**Calculated density and volume per atom of crystals that contain silver**

Below are 11 crystals that contain silver with their density and volume per atom. All values were calculated with PBE using VASP 6.6.1.

```
crystal     structure  density (g/cm³)  volume per atom (Å³)
Al3Ag5         P6/mmm              5.7                 22.54
Ag2Ir            R-3m             13.8                 16.35
AgCl      zinc blende              4.3                 27.73
AgBi2        fluorite              9.8                 29.71
TaTl3Ag3        P-6m2             11.5                 23.05
Rb2Ag          P4/mmm              2.4                 63.13
AgO2             Pnnm              5.9                 13.17
AgCl             I4mm              5.2                 22.76
Na4AgS3          P2/m              2.0                 31.07
Rb3Ag      Cu3Au type              2.6                 57.76
AgAu3      Cu3Au type             16.2                 17.86
```

Among these, Rb2Ag has the largest volume per atom (63.13 Å³) and AgO2 has the smallest volume per atom (13.17 Å³). There is a general tendency here: the volume per atom is mostly smaller where the density is higher.

Not every pair fits. The density of AgBi2 is higher than that of AgCl (I4mm) (9.8 g/cm³ against 5.2 g/cm³), and still the volume per atom of AgBi2 is larger (29.71 Å³ against 22.76 Å³). AgBi2 has the larger volume per atom but is still the denser of the two. Its atoms are heavier on average, at 175.28 u compared with 71.66 u for AgCl (I4mm). Because density is mean atomic mass divided by volume per atom, that is enough to put AgBi2 ahead. TaTl3Ag3 breaks the pattern too when set against Al3Ag5. Its density is higher (11.5 g/cm³ compared with 5.7 g/cm³), but the volume per atom of TaTl3Ag3 (23.05 Å³) is larger than that of Al3Ag5 (22.54 Å³). Even with more volume per atom, TaTl3Ag3 ends up denser than Al3Ag5. Its atoms weigh 159.67 u on average, while those of Al3Ag5 weigh 77.54 u. Density is mean atomic mass divided by volume per atom, and the gap in mass is the larger effect.